The table below lists the calculated outward shift of the neighbours and maximum shift of a host atom of 13 thorium vacancies, obtained with r2SCAN in the unnamed plane-wave code.

```
crystal  crystal structure                                                defect  mean outward shift of neighbours (Å)  max. shift of a host atom (Å)
ThCl4             I4_1/amd                          Th vacancy, cell of 29 atoms                                   0.3                          0.595
ThO2                  Pnma                          Th vacancy, cell of 23 atoms                                   0.2                          0.480
Th2SeN2             I4/mmm                          Th vacancy, cell of 24 atoms                                   0.1                          0.182
ThCu2H2             P6/mmm                          Th vacancy, cell of 29 atoms                                   0.1                          0.070
Th2SiGe             Pmc2_1  Th vacancy (next to 4 Ge and 3 Si), cell of 31 atoms                                   0.0                          0.241
ThGeSe              I4/mmm                          Th vacancy, cell of 29 atoms                                   0.0                          0.127
Th2Ni17           P6_3/mmc           Th vacancy (18-fold site), cell of 37 atoms                                   0.0                          0.037
Th2Ga               I4/mcm                          Th vacancy, cell of 23 atoms                                   0.0                          0.366
ThRu3B2             P6/mmm                          Th vacancy, cell of 35 atoms                                   0.0                          0.561
ThGaSi               I-4m2  Th vacancy (next to 4 Ga and 8 Si), cell of 29 atoms                                  −0.1                          0.167
ThNi2          cubic Laves                          Th vacancy, cell of 23 atoms                                  −0.1                          0.631
ThPt2          cubic Laves                          Th vacancy, cell of 23 atoms                                  −0.1                          0.617
Th3Al2              P4/mbm            Th vacancy (6-fold site), cell of 29 atoms                                  −0.4                          0.436
```

Of all entries, the Th vacancy in ThNi2 shows the largest maximum shift of a host atom, 0.631 Å, and the Th vacancy in Th2Ni17 the smallest, 0.037 Å. Knowing the outward shift of the neighbours of a crystal here tells us little about its maximum shift of a host atom.